I calculated the minimum direct gap, ionisation energy and electron affinity of 9 films with (11-20) faces with HSE03, using VASP, and the values are collected in the table below. The atomic positions and cells were taken from a prior PBEsol relaxation.

```json
[
  {"crystal": "BN(11-20)", "crystal structure": "wurtzite", "film": "7.6 Å", "minimum direct gap (eV)": 5.409, "ionisation energy (eV)": 7.37, "electron affinity (eV)": 2.226},
  {"crystal": "AlGaInP3(11-20)", "crystal structure": "P3m1", "film": "4.0 Å", "minimum direct gap (eV)": 2.702, "ionisation energy (eV)": 6.00, "electron affinity (eV)": 3.506},
  {"crystal": "BeSiP2(11-20)", "crystal structure": "–", "film": "11 Å, P at the surface", "minimum direct gap (eV)": 1.379, "ionisation energy (eV)": 5.58, "electron affinity (eV)": 4.974},
  {"crystal": "Tl3IBr2(11-20)", "crystal structure": "P-6m2", "film": "4.5 Å", "minimum direct gap (eV)": 3.426, "ionisation energy (eV)": 5.57, "electron affinity (eV)": 2.412},
  {"crystal": "Si2Ge(11-20)", "crystal structure": "P3m1", "film": "3.9 Å, H-capped", "minimum direct gap (eV)": 2.680, "ionisation energy (eV)": 5.39, "electron affinity (eV)": 2.708},
  {"crystal": "In3AsP2(11-20)", "crystal structure": "P3m1", "film": "10.5 Å", "minimum direct gap (eV)": 1.523, "ionisation energy (eV)": 5.38, "electron affinity (eV)": 3.968},
  {"crystal": "CdPbSeS(11-20)", "crystal structure": "R3m", "film": "8.2 Å", "minimum direct gap (eV)": 2.146, "ionisation energy (eV)": 5.20, "electron affinity (eV)": 3.415},
  {"crystal": "Pb4SeS3(11-20)", "crystal structure": "R-3m", "film": "8.4 Å", "minimum direct gap (eV)": 1.743, "ionisation energy (eV)": 4.92, "electron affinity (eV)": 3.265},
  {"crystal": "GeSnTeSe(11-20)", "crystal structure": "R3m", "film": "6.3 Å", "minimum direct gap (eV)": 0.776, "ionisation energy (eV)": 4.65, "electron affinity (eV)": 4.100}
]
```

I see a general trend: a higher ionisation energy usually comes with a larger minimum direct gap. One case that goes against this is BeSiP2(11-20) and CdPbSeS(11-20): BeSiP2(11-20) has the higher ionisation energy of the two (5.58 eV against 5.20 eV), yet its minimum direct gap of 1.379 eV is smaller than the 2.146 eV of CdPbSeS(11-20). Of all the crystals here, BN(11-20) has the highest ionisation energy, 7.37 eV, and GeSnTeSe(11-20) the lowest ionisation energy, 4.65 eV.